### Band gaps in crystals that contain gallium

For 8 crystals that contain gallium I give here the band gaps. The values come from my own calculations with r2SCAN, run in VASP. Before these calculations I relaxed the crystal structures with a different method, PBEsol. Mean atomic masses are taken from the formula of each crystal. They are not calculated results.

| crystal | structure | mean atomic mass (u) | band gap (eV) |
|---|---|---|---|
| Ga2B2PN3 | Amm2 | 29 | 0.83 |
| GaAlN2 | I-42d | 31 | 3.43 |
| ScGa2InO6 | Cm | 40 | 3.15 |
| Ga2PN | R-3m | 46 | 0.00 |
| Ga4NiCu4Au | P4mm | 79 | 0.00 |
| Ga4InSb3As2 | I-4m2 | 91 | 0.15 |
| GaInSb2 | C222 | 107 | 0.00 |
| GaCuAgPt | Pmmm | 109 | 0.00 |

Where one crystal has a higher mean atomic mass than another, its band gap is usually smaller. The band gap of Ga4InSb3As2 is larger than that of Ga2PN (0.15 eV against 0.00 eV), even though Ga4InSb3As2 has the higher mean atomic mass (91 u against 46 u).